Change in volume per atom, substitution energy and distance to the site's neighbours in antimony-doped crystals that contain oxygen, computed values

The table lists change in volume per atom, substitution energy and distance to the site's neighbours for 9 antimony-doped crystals that contain oxygen, all calculated at the PET-OMAD-S level with UPET 0.3.1.

```json
[
  {"crystal": "SnSiO4", "crystal structure": "Cmmm", "defect": "Sb-doped, cell of 24 atoms", "change in volume (%)": 0.280, "substitution energy (eV)": 2.05, "mean distance to neighbours (Å)": 2.02},
  {"crystal": "CoSnO2", "crystal structure": "R-3m", "defect": "Sb-doped, cell of 28 atoms", "change in volume (%)": 0.396, "substitution energy (eV)": 0.49, "mean distance to neighbours (Å)": 2.23},
  {"crystal": "TiCd2SnO6", "crystal structure": "R3", "defect": "Sb-doped, cell of 40 atoms", "change in volume (%)": 0.676, "substitution energy (eV)": 0.61, "mean distance to neighbours (Å)": 2.30},
  {"crystal": "Ta2O2F3", "crystal structure": "C2/c", "defect": "Sb-doped, cell of 28 atoms", "change in volume (%)": 1.396, "substitution energy (eV)": 2.41, "mean distance to neighbours (Å)": 2.44},
  {"crystal": "RuO2", "crystal structure": "P4_2/mnm", "defect": "Sb-doped, cell of 24 atoms", "change in volume (%)": 2.252, "substitution energy (eV)": -0.33, "mean distance to neighbours (Å)": 2.01},
  {"crystal": "NbO", "crystal structure": "Pm-3m", "defect": "Sb-doped, cell of 24 atoms", "change in volume (%)": 2.527, "substitution energy (eV)": 3.80, "mean distance to neighbours (Å)": 2.23},
  {"crystal": "ZnO", "crystal structure": "rock salt", "defect": "Sb-doped, cell of 54 atoms", "change in volume (%)": 2.781, "substitution energy (eV)": 2.64, "mean distance to neighbours (Å)": 2.26},
  {"crystal": "Ba2Nb5O9", "crystal structure": "P4/mmm", "defect": "Sb-doped, cell of 32 atoms", "change in volume (%)": 3.515, "substitution energy (eV)": 4.63, "mean distance to neighbours (Å)": 2.25},
  {"crystal": "Mg2ZnO3", "crystal structure": "P-3m1", "defect": "Sb-doped, +1.2% biaxial strain in the (0001) plane, cell of 24 atoms", "change in volume (%)": 4.175, "substitution energy (eV)": 7.41, "mean distance to neighbours (Å)": 2.27}
]
```

A higher substitution energy tends to come with a larger change in volume per atom in this set. Not every pair fits. Sb-doped SnSiO4 has 2.05 eV for the substitution energy and Sb-doped RuO2 has −0.33 eV, but the change in volume per atom of Sb-doped SnSiO4 (0.280 %) is smaller than that of Sb-doped RuO2 (2.252 %). The substitution energy ranges from −0.33 eV for Sb-doped RuO2 to 7.41 eV for Sb-doped Mg2ZnO3.

For these neutral defects, energies are taken with atoms exchanged with the pure elements.